### Point defects in crystals that contain ruthenium: maximum shift of a host atom and density of states near the Fermi level

The maximum shift of a host atom and density of states near the Fermi level given here for 13 point defects in crystals that contain ruthenium are computed values. They come from r2SCAN calculations carried out with VASP.

```
crystal      crystal structure                                                             defect  max. shift of a host atom (Å)  DOS within 0.4 eV of the Fermi level (states/eV per atom)
Ir2RuSi6                 P-3m1                 Ru-on-Si antisite (next to 4 Ir), cell of 36 atoms                           0.09                                                      0.402
NbAlRu2                Heusler                                       Al vacancy, cell of 31 atoms                           0.04                                                      0.339
Ir5Ru3                    Amm2                         Ru vacancy (site 2 of 3), cell of 31 atoms                           0.03                                                      0.979
Al4Ir2Ru2Mo               P3m1        Ru-on-Ir antisite (next to 7 Al and 1 Ru), cell of 36 atoms                           0.11                                                      0.700
BaRu2As2                I4/mmm                                       Ru vacancy, cell of 24 atoms                           0.12                                                      0.436
PtRu                   WC type                                Ru-on-Pt antisite, cell of 36 atoms                           0.04                                                      1.314
Ru5Si3                    Pbam                        Si vacancy (13-fold site), cell of 31 atoms                           0.40                                                      0.717
Al8Cu3Ru                  C222                  Ru-on-Cu antisite (site 1 of 3), cell of 36 atoms                           0.05                                                      0.369
Ru3WO8                    Pmmm                         Ru vacancy (site 1 of 3), cell of 23 atoms                           0.28                                                      0.538
ZrRuP                    P-62m                                       Zr vacancy, cell of 26 atoms                           0.39                                                      0.440
Ti2TaNbRu4                R-3m  Nb-on-Ru antisite (next to 1 Nb, 3 Ta and 4 Ti), cell of 32 atoms                           0.05                                                      0.691
Ir3RuO8                   Immm                  Ru-on-Ir antisite (site 2 of 2), cell of 24 atoms                           0.02                                                      0.467
RuB2                      Pmmn                                       Ru vacancy, cell of 23 atoms                           0.12                                                      0.240
```

Knowing the density of states near the Fermi level of a crystal in this table does not help predict its maximum shift of a host atom. The maximum shift of a host atom of the Si vacancy in Ru5Si3 is the largest in this set, at 0.40 Å. At the other end, the Ru-on-Ir antisite in Ir3RuO8 has a maximum shift of a host atom of 0.02 Å.